# Table of density, lattice parameter a and maximum zone-centre phonon frequency without LO shift for crystals of space group Pmmm that contain tungsten

This table holds calculated values, not measured ones: the density, lattice parameter a and maximum zone-centre phonon frequency without LO shift of 6 crystals of space group Pmmm that contain tungsten, obtained with EAM in LAMMPS. The column for mean atomic mass needs no calculation. It follows from the formula of each crystal.

\begin{tabular}{lrrrr}
\hline
crystal & density (g/cm³) & mean atomic mass (u) & a (Å) & max. phonon at Γ, no LO shift (cm⁻¹) \\
\hline
NiAgW2 & 13.97 & 134 & 2.7447 & 195.1 \\
TiTaW2 & 14.80 & 149 & 3.1766 & 281.9 \\
NiPtW2 & 16.98 & 155 & 2.7888 & 213.1 \\
TaW2Mo & 16.44 & 161 & 3.1874 & 241.4 \\
TiTaW6 & 17.04 & 166 & 3.1828 & 282.8 \\
Ta3W5 & 18.37 & 183 & 3.1986 & 211.1 \\
\hline
\end{tabular}

A larger lattice parameter a usually goes with a higher mean atomic mass here. TiTaW2 and NiPtW2 go against this: with 3.1766 Å against 2.7888 Å, TiTaW2 has the larger lattice parameter a, while its mean atomic mass (149 u) is lower than that of NiPtW2 (155 u). I find the largest lattice parameter a for Ta3W5, 3.1986 Å, and the smallest for NiAgW2, 2.7447 Å.